A table of crystals of space group P4/mbm with their volume per atom and minimum direct gap

In this exercise we look at 17 crystals of space group P4/mbm. For each one, the volume per atom and minimum direct gap were calculated with PBEsol, using GPAW 26.7.0.

| crystal | volume per atom (Å³) | minimum direct gap (eV) |
|---|---|---|
| MoTeO6 | 12.854 | 0.305 |
| WSe3 | 35.264 | 0.604 |
| AgNbO3 | 11.907 | 0.795 |
| WS3 | 31.534 | 1.254 |
| CsPbI3 | 47.126 | 1.274 |
| K3SiBr7 | 31.859 | 1.794 |
| SrTiO3 | 11.854 | 1.941 |
| NaNbO3 | 11.803 | 1.961 |
| Na3SiH7 | 10.156 | 2.198 |
| SrSnO3 | 13.220 | 2.303 |
| NaTaO3 | 11.938 | 2.637 |
| Rb3SiH7 | 15.194 | 2.818 |
| K3SiH7 | 13.464 | 2.924 |
| K3SiCl7 | 26.381 | 3.262 |
| Tl3GeF7 | 16.988 | 3.406 |
| SrHfO3 | 13.626 | 3.760 |
| K3SiF7 | 14.723 | 6.133 |

If we sort the crystals by minimum direct gap, the volume per atom values come out in no recognisable order. Of all the crystals listed, K3SiF7 has the largest minimum direct gap, 6.133 eV, while MoTeO6 has the smallest, 0.305 eV. In the sequence Na3SiH7 2.198 eV, K3SiH7 2.924 eV, Rb3SiH7 2.818 eV, only one element is replaced by the next one down its group, but the minimum direct gap changes direction along the way.